### Maximum atomic spin moment and formation energy of crystals of three elements

Below are maximum atomic spin moment and formation energy of 10 crystals of three elements. All values were calculated with PBE using VASP.

| crystal | structure | max. spin moment of an atom (μB) | formation energy (eV/atom) |
|---|---|---|---|
| Zr4Cd5Co2 | P2/m | 0.0 | -0.22 |
| Ti2Mn3Si | P6_3/mmc | 0.0 | -0.48 |
| NbRuO4 | I-4m2 | 0.6 | -1.78 |
| YMn12B6 | R-3m | 1.6 | -0.27 |
| HfVFe4 | P6_3/mmc | 1.9 | -0.18 |
| Fe3SiSn | R3m | 2.0 | -0.07 |
| Mn3Co9Si | P6_3/mmc | 2.1 | 0.10 |
| Fe7NiB4 | Amm2 | 2.1 | -0.29 |
| Cs2MnS2 | Ibam | 4.2 | -0.98 |
| Mn2CoO3 | P-3m1 | 4.3 | -1.08 |

In this set, formation energy shows no clear dependence on maximum atomic spin moment.